## Films with (110) faces that contain arsenic and their calculated surface energy, band gap and density of states near the Fermi level

What you see in the table are the surface energy, band gap and density of states near the Fermi level of 8 films with (110) faces that contain arsenic, calculated with PBEsol using the unnamed plane-wave code.

| crystal | crystal structure | film | surface energy (J/m²) | band gap (eV) | DOS within 0.2 eV of the Fermi level (states/eV per atom) |
|---|---|---|---|---|---|
| Zr2AsN(110) | P4/mmm | 10.1 Å | −0.10 | 0.0 | 0.5 |
| PdAsSe(110) | P2_13 | 12.9 Å | 0.87 | 0.0 | 0.4 |
| Ta5As4(110) | I4/m | 13.8 Å | 1.15 | 0.0 | 0.4 |
| Mo5As4(110) | I4/m | 13.5 Å | 1.18 | 0.0 | 0.6 |
| Sc5As4Se(110) | I4/m | 6.0 Å | 1.30 | 0.0 | 0.4 |
| MoAs2(110) | C2/m | 6.1 Å | 1.32 | 0.0 | 0.7 |
| VCrAs2(110) | Pmc2_1 | 14.4 Å | 1.53 | 0.0 | 0.7 |
| Sc6As2S(110) | C2/m | 10.6 Å | 1.55 | 0.0 | 1.3 |

As a rough pattern, crystals with a higher density of states near the Fermi level also tend to have a higher surface energy, though not every pair follows it. Zr2AsN(110) and Ta5As4(110) go against the trend. Zr2AsN(110) has the higher density of states near the Fermi level of the two (0.5 states/eV per atom versus 0.4 states/eV per atom), but its surface energy of −0.10 J/m² is lower than the 1.15 J/m² we get for Ta5As4(110). The surface energy spans from −0.10 J/m² for Zr2AsN(110) up to 1.55 J/m² for Sc6As2S(110).